The surface energy and mean nearest-neighbour distance of 6 films that contain molybdenum were calculated with PET-MAD-S 1.6, using UPET, and are collected in the table.

| crystal | crystal structure | film | surface energy (J/m²) | mean nearest-neighbour distance (Å) |
|---|---|---|---|---|
| WMo3(010) | Immm | 6.7 Å | 3.145 | 2.6710 |
| Ta3WMo2(101) | P4/mmm | 6.1 Å | 3.384 | 2.6531 |
| PtMo(100) | Pmma | 9.0 Å | 2.510 | 2.6390 |
| Ru3Mo(0001) | P6_3/mmc | 8.6 Å | 2.545 | 2.5533 |
| WMoSi3Ge(010) | Amm2 | 9.1 Å | 1.981 | 2.5449 |
| WMo3N2(010) | Imm2 | 4.2 Å | 2.209 | 2.0772 |

There is a general tendency for the surface energy to increase with the mean nearest-neighbour distance. The tendency does not hold for WMo3(010) and Ta3WMo2(101). Although WMo3(010) has the larger mean nearest-neighbour distance of the two (2.6710 Å, 2.6531 Å), its surface energy of 3.145 J/m² is lower than the 3.384 J/m² of Ta3WMo2(101). Compare Ta3WMo2(101) and PtMo(100): the mean nearest-neighbour distance is 2.6531 Å and 2.6390 Å, practically the same, but the surface energy is 3.384 J/m² and 2.510 J/m².